This table gives calculated values of minimum direct gaps for 9 crystals of space group R3m. The calculations were done with PBE+U in Quantum ESPRESSO. The crystal structures used here had already been relaxed with PBE, which is a different method. Unlike the other columns, the mean atomic mass is simply worked out from the formula of each crystal.

```
crystal	minimum direct gap (eV)	mean atomic mass (u)
MgZnO2	1.8	30.4
Mg2ZnGeO4	2.1	31.3
Mg2ZnCdO4	1.5	36.3
MgZn3HgS5	0.9	58.1
Zn4TeSeS2	0.3	66.5
TiSnPb2O6	2.5	67.7
Zn2TeSe	0.5	84.3
MgZn3HgTe5	0.4	105.9
Cd2TeSe	0.2	107.8
```

As a rule, crystals with a larger minimum direct gap have a lower mean atomic mass, though there are exceptions. Not every pair follows this. The mean atomic mass of TiSnPb2O6 (67.7 u) is higher than that of Mg2ZnCdO4 (36.3 u), even though TiSnPb2O6 has a larger minimum direct gap, 2.5 eV against 1.5 eV. Of the crystals in the table, TiSnPb2O6 has the largest minimum direct gap, at 2.5 eV, and Cd2TeSe has the smallest, at 0.2 eV.